Calculated defect formation energy and maximum shift of a host atom of oxygen interstitials in crystals that contain boron

For 7 oxygen interstitials in crystals that contain boron, the defect formation energy and maximum shift of a host atom were computed with PBEsol in Quantum ESPRESSO, and the results appear in the table.

```
crystal    crystal structure                            defect  defect formation energy (eV)  max. shift of a host atom (Å)
NbBO4               I4_1/amd  O interstitial, cell of 37 atoms                           3.1                          0.843
In2BP2N                 P3m1  O interstitial, cell of 25 atoms                          -2.8                          0.794
Al2B4PN5                C222  O interstitial, cell of 25 atoms                           0.5                          0.700
Al3Ga2BN6               P31m  O interstitial, cell of 37 atoms                           1.3                          0.537
RuB2                    Pmmn  O interstitial, cell of 25 atoms                           1.2                          0.379
InBAs2                  P3m1  O interstitial, cell of 37 atoms                          -1.5                          0.219
TiB2                  P6/mmm  O interstitial, cell of 25 atoms                           2.5                          0.207
```

Across these crystals, the defect formation energy and the maximum shift of a host atom appeared to vary independently. Among these crystals, the O interstitial in NbBO4 had the highest defect formation energy, at 3.1 eV, and the O interstitial in In2BP2N the lowest, at -2.8 eV.

All defects were treated as neutral. Their energies assumed that atoms were exchanged with the pure elements.